Data brief: work function and density of states near the Fermi level of films that contain tantalum

Each row is one of 12 films that contain tantalum. The columns give work function and density of states near the Fermi level. Every value was calculated with vdW-DF2, using SIESTA 5.4.2. These calculations start from structures relaxed with PBEsol.

| crystal | crystal structure | film | work function (eV) | DOS within 0.2 eV of the Fermi level (states/eV per atom) |
|---|---|---|---|---|
| TaWN2(11-20) | P3m1 | 9.1 Å | 4.2 | 0.420 |
| TaTeS(001) | I-4m2 | 15.7 Å | 4.9 | 0.516 |
| TaMoC2(100) | Imm2 | 8.8 Å | 3.9 | 0.554 |
| TaNb4O5(110) | – | 10 Å, Ta at the surface | 3.4 | 0.615 |
| TaSi2(0001) | P6_422 | 8.7 Å | 4.2 | 0.776 |
| TaNbIr2(101) | – | 9 Å, Ta at the surface | 4.4 | 0.840 |
| TiTa2Si6(001) | C222 | 6.6 Å | 4.1 | 0.963 |
| Sc2Hf4Ta9(001) | – | 9 Å, Sc at the surface | 2.8 | 1.124 |
| Hf2Ta3(001) | – | 9 Å, Hf at the surface | 3.2 | 1.165 |
| Zr2Hf4Ta9(001) | – | 9 Å, Zr at the surface | 3.1 | 1.176 |
| TiTa2(0001) | P-3m1 | 5.7 Å | 3.5 | 1.300 |
| Hf4Ti2Ta9(001) | – | 9 Å, Ti at the surface | 3.3 | 1.326 |

The highest density of states near the Fermi level belongs to Hf4Ti2Ta9(001), at 1.326 states/eV per atom. The lowest belongs to TaWN2(11-20), at 0.420 states/eV per atom. Sorting by work function roughly reverses the order by density of states near the Fermi level. The crystals with a larger work function mostly show a lower density of states near the Fermi level.

TaNbIr2(101) and TaMoC2(100) form an exception. TaNbIr2(101) has a larger work function (4.4 eV against 3.9 eV). Its density of states near the Fermi level is higher all the same (0.840 states/eV per atom against 0.554 states/eV per atom). TiTa2Si6(001) and TaNb4O5(110) form another exception. TiTa2Si6(001) has the larger work function, at 4.1 eV against 3.4 eV. Yet its density of states near the Fermi level is higher, at 0.963 states/eV per atom against 0.615 states/eV per atom. A mean density of states near the Fermi level of 1.198 states/eV per atom holds for the 4 crystals that contain hafnium. The remaining ones average 0.748 states/eV per atom.